The 14 crystals of space group C2/m that contain tin in the table below are compared by their volume per atom and formation energy, which were computed with VASP 6.6.1 at the r2SCAN level. It should be said that the mean atomic mass does not come from the calculations but simply from the formula of each crystal.

| crystal | mean atomic mass (u) | volume per atom (Å³) | formation energy (eV/atom) |
|---|---|---|---|
| SnPb5Te6 | 160.03 | 34.496 | −0.467 |
| Sn5PbTe6 | 130.53 | 32.804 | −0.302 |
| SnPb5Se6 | 135.71 | 29.147 | −0.634 |
| WSnTeSe3 | 111.18 | 28.289 | −0.261 |
| GeSn5Se6 | 95.00 | 26.450 | −0.356 |
| SnPb5S6 | 112.26 | 26.332 | −0.627 |
| Sn5PbS6 | 82.76 | 24.836 | −0.442 |
| SrAg2SnS4 | 68.79 | 21.650 | −0.774 |
| Ge3SnS4 | 58.10 | 21.150 | −0.205 |
| Cu3Au4PdSn4 | 129.98 | 18.340 | −0.129 |
| HgSn2C3N6 | 46.51 | 17.095 | 0.230 |
| Ag2Pd3Sn | 108.95 | 16.506 | −0.306 |
| ZnSnO2 | 54.02 | 13.385 | −1.198 |
| SiGeSn2O8 | 38.84 | 10.289 | −2.058 |

Crystals with a larger volume per atom tend to have a higher mean atomic mass as well, although this is a general tendency and not a strict rule. When GeSn5Se6 and Cu3Au4PdSn4 are compared, the tendency is reversed: GeSn5Se6 has the larger volume per atom, 26.450 Å³ against 18.340 Å³, yet its mean atomic mass is lower, 95.00 u against 129.98 u. If the table is split into the 3 crystals that contain tellurium and the others, the mean volume per atom is 31.863 Å³ for the first group and 20.471 Å³ for the second.

Whether all of these crystals can be made is not something these calculations can show, and some of them are purely hypothetical.